We calculated the electron affinity, mean nearest-neighbour distance and minimum direct gap of 13 films with (110) faces with PBEsol. The calculations were run in VASP, and the results are collected in the table below.

\begin{tabular}{lrrrrr}
\hline
crystal & crystal structure & film & electron affinity (eV) & mean nearest-neighbour distance (Å) & minimum direct gap (eV) \\
\hline
TiCoBi(110) & half-Heusler & 8.4 Å & 4.0 & 2.400 & 0.256 \\
LaNiBi(110) & half-Heusler & 4.7 Å & 2.7 & 2.513 & 0.588 \\
CdSe(110) & rock salt & 4.0 Å & 4.3 & 2.592 & 0.834 \\
MgSnAs2(110) & I-42d & 10.8 Å & 4.4 & 2.586 & 0.921 \\
GaAgO2(110) & I-42d & 5.4 Å & 5.1 & 1.881 & 1.090 \\
AlSb(110) & zinc blende & 15.2 Å & 4.4 & 2.660 & 1.157 \\
TiO2(110) & I4\_1/amd & 4.0 Å & 4.2 & 1.825 & 1.852 \\
ZnSe(110) & zinc blende & 6.1 Å & 3.7 & 2.397 & 1.957 \\
MgSe(110) & zinc blende & 10.5 Å & 3.5 & 2.528 & 2.711 \\
CsI(110) & rock salt & 8.1 Å & 1.7 & 3.765 & 3.324 \\
CsKCl2(110) & – & 9 Å, Cs at the surface & 0.9 & 3.099 & 4.001 \\
CsCl(110) & CsCl type & 5.8 Å & 1.0 & 3.427 & 4.449 \\
Li2ClF(110) & P4/mmm & 11.8 Å & 1.1 & 2.146 & 6.404 \\
\hline
\end{tabular}

Broadly, the minimum direct gap moves against the electron affinity: a larger electron affinity mostly goes with a smaller minimum direct gap. GaAgO2(110) and TiCoBi(110) show an exception. The electron affinity is larger for GaAgO2(110) (5.1 eV, against 4.0 eV for TiCoBi(110)), yet the minimum direct gap of GaAgO2(110) is larger: 1.090 eV against 0.256 eV. Comparing AlSb(110) with LaNiBi(110) gives one more exception: AlSb(110) has a larger electron affinity, 4.4 eV against 2.7 eV, yet a larger minimum direct gap, 1.157 eV against 0.588 eV. The largest electron affinity in the table belongs to GaAgO2(110) (5.1 eV). The smallest electron affinity belongs to CsKCl2(110) (0.9 eV).